Computed defect formation energy and maximum shift of a host atom for a set of point defects in crystals that contain aluminium

The following table gathers calculated values of the defect formation energy and maximum shift of a host atom for 8 point defects in crystals that contain aluminium. All of them come from PBEsol calculations carried out in VASP 6.6.1.

| crystal | crystal structure | defect | defect formation energy (eV) | max. shift of a host atom (Å) |
|---|---|---|---|---|
| Y3AlGaN5 | Cm | Y vacancy (site 3 of 3), cell of 29 atoms | 7.9 | 0.27 |
| AlGa2N3 | P3m1 | Ga vacancy (site 4 of 4), cell of 47 atoms | 7.4 | 0.22 |
| Zr2AlN | P6_3/mmc | Al-on-N antisite, cell of 32 atoms | 7.6 | 0.21 |
| AlGaInN3 | P3m1 | H interstitial, cell of 25 atoms | 1.7 | 0.16 |
| Al3InSb4 | Amm2 | Al-on-In antisite, cell of 32 atoms | -0.1 | 0.12 |
| CeAl2 | cubic Laves | Al-on-Ce antisite, cell of 24 atoms | 0.0 | 0.11 |
| AlPt3 | P4/mbm | Al vacancy, cell of 31 atoms | 1.1 | 0.10 |
| LiAl2Rh | I4/mmm | Al-on-Li antisite, +2% biaxial strain in the (001) plane, cell of 32 atoms | 0.8 | 0.10 |

The 4 crystals that contain nitrogen have a mean maximum shift of a host atom of 0.21 Å, the others one of 0.11 Å. The defect formation energy and the maximum shift of a host atom broadly go together: where the defect formation energy is higher, the maximum shift of a host atom is usually larger as well. Compare the Al vacancy in AlPt3 with the Al-on-In antisite in Al3InSb4. Although the Al vacancy in AlPt3 has the higher defect formation energy (1.1 eV versus -0.1 eV), its maximum shift of a host atom of 0.10 Å is smaller than that of the Al-on-In antisite in Al3InSb4, which is 0.12 Å.

All defects considered here are neutral. Their energies are given for atoms exchanged with the pure elements.